Crystals that contain gadolinium: computed formation energy and net spin moment per atom outside the frozen 4f shells

Using VASP at the PBE+U level, we obtain the formation energy and net spin moment per atom outside the frozen 4f shells of 7 crystals that contain gadolinium, listed in the table. Unlike the other columns, the mean atomic mass results from the formula alone.

| crystal | structure | mean atomic mass (u) | formation energy (eV/atom) | net moment per atom, without frozen 4f (μB) |
|---|---|---|---|---|
| Gd2DyPt | Pnma | 168 | -0.658 | 3.80 |
| GdEr3SeS5 | P2_1/m | 90 | -2.334 | 0.70 |
| Gd4TbAg2Sb | I4/mcm | 141 | -0.414 | 3.87 |
| GdTm3Co14B6 | P6/mmm | 65 | -0.420 | 0.02 |
| PrGd2Ta2C6 | I4/mmm | 81 | 0.156 | 1.26 |
| Gd2ErRh13C2 | P6/mmm | 102 | -0.270 | 0.81 |
| Gd4Dy6Si17 | Imm2 | 77 | -0.668 | 0.00 |

Sorting by mean atomic mass, we find that the net spin moment per atom outside the frozen 4f shells mostly rises along with it. A comparison of Gd2DyPt and Gd4TbAg2Sb runs against this tendency. Gd2DyPt has the higher mean atomic mass of the two (168 u against 141 u), while its net spin moment per atom outside the frozen 4f shells (3.80 μB) is smaller than that of Gd4TbAg2Sb (3.87 μB). Among the crystals, Gd4TbAg2Sb reaches the largest net spin moment per atom outside the frozen 4f shells with 3.87 μB, while Gd4Dy6Si17 shows the smallest net spin moment per atom outside the frozen 4f shells with 0.00 μB.